Debye temperature and mean nearest-neighbour distance of crystals of two elements: calculated values

Using MACE at the MACE-MPA-0 level, the Debye temperature and mean nearest-neighbour distance were worked out for 14 crystals of two elements, as the table shows.

```
crystal   structure  elastic Debye temperature (K)  mean nearest-neighbour distance (Å)
ScCu      CsCl type                            365                               2.8243
ReW            Cmmm                            322                               2.6936
TaIr3    Cu3Au type                            437                               2.7753
CuAg7         Fm-3m                            218                               2.9076
SnS2          Fd-3m                            286                               2.5938
MgIn3    Cu3Au type                            140                               3.2880
MoC         WC type                            628                               2.1930
Zn5Pt3         Pmm2                            233                               2.6289
RuSi          P2_13                            527                               2.4075
Al3Co         P-3m1                            430                               2.5195
GeC3          P-4m2                            880                               1.7199
LaAs      rock salt                            285                               3.1016
Fe4Ni          I4/m                            453                               2.4705
IrRu5           R32                            553                               2.6715
```

Where the Debye temperature was higher, the mean nearest-neighbour distance was usually smaller. One exception was ScCu compared with Zn5Pt3. Its Debye temperature was higher, at 365 K versus 233 K, but its mean nearest-neighbour distance, at 2.8243 Å, was larger than the 2.6289 Å of Zn5Pt3. The largest mean nearest-neighbour distance belonged to MgIn3 (3.2880 Å), the smallest to GeC3 (1.7199 Å).